## Table: densities of states near the Fermi level of crystals that contain tantalum

Calculations with PBE in ABINIT 10.8.3 gave the densities of states near the Fermi level listed here. The table holds 9 crystals that contain tantalum. Unlike the other columns, the mean atomic mass is not computed. The formula gives it.

```
crystal,mean atomic mass (u),DOS within 0.2 eV of the Fermi level (states/eV per atom)
HfTa2SiC2 (P3m1),98.75,0.41
Ta2MoN3 (P-62m),83.31,0.57
TaNbPtRu5 (Pmm2),121.79,0.96
Ta2W2Mo (I4mm),165.11,0.52
KTaS3 (cubic perovskite),63.25,0.35
Ta2NbN3 (Cm),82.80,0.05
TiTaSi3Ge (C2),64.28,0.28
TaC (zinc blende),96.48,0.36
TaW2 (Fmmm),182.88,0.46
```

The density of states near the Fermi level ranges from 0.05 states/eV per atom for Ta2NbN3 to 0.96 states/eV per atom for TaNbPtRu5. As a rule, a higher mean atomic mass comes with a higher density of states near the Fermi level. The rule is not strict. The tendency does not hold for HfTa2SiC2 and Ta2MoN3. The mean atomic mass is 98.75 u for HfTa2SiC2 and 83.31 u for Ta2MoN3. The density of states near the Fermi level is 0.41 states/eV per atom for HfTa2SiC2 and 0.57 states/eV per atom for Ta2MoN3, so lower for HfTa2SiC2. The mean atomic mass of Ta2MoN3 is 83.31 u. For Ta2NbN3, it is 82.80 u, nearly the same. But the density of states near the Fermi level values are 0.57 states/eV per atom and 0.05 states/eV per atom.